**Calculated minimum direct gap, electron affinity and ionisation energy of films that contain phosphorus**

The table lists the minimum direct gap, electron affinity and ionisation energy of 13 films that contain phosphorus. All values were calculated with HSE06 in VASP. The geometries used here had been relaxed with PBE first.

```
crystal	crystal structure	film	minimum direct gap (eV)	electron affinity (eV)	ionisation energy (eV)
Ga2In2AsP3(11-20)	R3m	4.1 Å	2.644	3.352	5.9
AlInP2(11-20)	R3m	4.0 Å	2.933	3.398	6.2
GaInP2(11-20)	P3m1	4.0 Å	2.728	3.464	6.1
AlP(11-20)	wurtzite	3.9 Å	3.221	3.470	6.5
Al5As4P(11-20)	R3m	4.0 Å	2.868	3.478	6.2
Al6As5P(10-10)	P31m	18.1 Å	2.352	3.607	5.8
AlB2AsP2(11-20)	P3m1	3.5 Å	2.233	3.816	6.0
Ga3Sb2P(100)	I-4m2	4.2 Å	1.310	3.831	5.1
B6P(0001)	R-3m	7.9 Å	2.286	3.833	6.1
Al2SbP(110)	–	8 Å, Sb at the surface	1.071	4.036	4.8
Al5As2P3(100)	–	8 Å, As at the surface	2.076	4.045	6.1
AlGaPN(11-20)	P3m1	5.3 Å	2.164	4.060	6.0
Al4SbAsP2(11-20)	R3m	10.1 Å	1.469	4.346	5.4
```

Of all entries, Al4SbAsP2(11-20) has the largest electron affinity (4.346 eV) and Ga2In2AsP3(11-20) the smallest electron affinity (3.352 eV). Crystals with a larger electron affinity tend to have a smaller minimum direct gap. Compare AlP(11-20) and Ga2In2AsP3(11-20). The electron affinity is 3.470 eV for AlP(11-20) and 3.352 eV for Ga2In2AsP3(11-20), so AlP(11-20) has the larger electron affinity. Still, its minimum direct gap of 3.221 eV is larger than the 2.644 eV of Ga2In2AsP3(11-20). Here is a further case. Ga3Sb2P(100) has an electron affinity of 3.831 eV and a minimum direct gap of 1.310 eV. AlGaPN(11-20) has a larger electron affinity of 4.060 eV, yet its minimum direct gap is larger, at 2.164 eV. The mean electron affinity is 3.405 eV among the 3 crystals that contain indium and 3.852 eV among the others. Compare Ga3Sb2P(100) and B6P(0001). Their electron affinity is nearly equal, 3.831 eV and 3.833 eV, while their minimum direct gap clearly differs, 1.310 eV and 2.286 eV.